Calculated band gap and effective hole mass for crystals of space group Pm

Below are 8 crystals of space group Pm. Their band gap and effective hole mass come from calculations with PBE+D3(BJ), run in GPAW. Before these calculations, each structure had been relaxed with PBEsol. One column needs no calculation at all. The mean atomic mass comes straight from the chemical formula. We should expect the band gaps from PBE+D3(BJ) to be somewhat small. They are usually below the measured ones. Not every crystal in this list is known to be makeable. Calculations like these do not settle that question, and some of the crystals exist only on paper.

```
crystal,band gap (eV),hole mass (mₑ),mean atomic mass (u)
AlGaIn2SeS3,1.21,0.518,63
In4TeSeS2,0.53,0.374,91
Ga2In2SeS3,1.15,0.554,68
AlGaIn6P8,0.84,0.207,65
Al2Ga2SbAsP2,0.36,0.192,57
Ag6AsPS8,0.56,0.899,63
CdGeH2O4,1.33,1.498,31
Al2In2SbAsP2,0.42,0.152,68
```

Compare the columns for effective hole mass and band gap. Where the effective hole mass is larger, the band gap is mostly larger too. Ag6AsPS8 and AlGaIn2SeS3 go against this tendency. Ag6AsPS8 has the larger effective hole mass of the two (0.899 mₑ and 0.518 mₑ), but its band gap of 0.56 eV is smaller than that of AlGaIn2SeS3, which is 1.21 eV.